The table holds calculated density and minimum direct gap for 7 crystals of four elements. All runs used rev-vdW-DF2 in Quantum ESPRESSO.

| crystal | structure | density (g/cm³) | minimum direct gap (eV) |
|---|---|---|---|
| MoSiH4N2 | Amm2 | 3.0 | 1.718 |
| Zr3Hf2Se3S7 | P3m1 | 5.2 | 0.950 |
| ZnPbSeS | P-6m2 | 5.5 | 0.992 |
| Ge2SbAsSe5 | P3m1 | 5.7 | 0.217 |
| HfSnSe2S2 | P3m1 | 5.9 | 0.924 |
| ZrHfSe3S | Cm | 6.1 | 0.393 |
| ScGeBi3Se7 | P3m1 | 6.7 | 0.622 |

I find the largest minimum direct gap for MoSiH4N2 (1.718 eV) and the smallest for Ge2SbAsSe5 (0.217 eV). I see a tendency for a larger minimum direct gap to go with a lower density. It is not without exceptions. ScGeBi3Se7 and Ge2SbAsSe5 do not fit the tendency. With 0.622 eV against 0.217 eV, ScGeBi3Se7 has the larger minimum direct gap, while its density of 6.7 g/cm³ is higher than the 5.7 g/cm³ of Ge2SbAsSe5.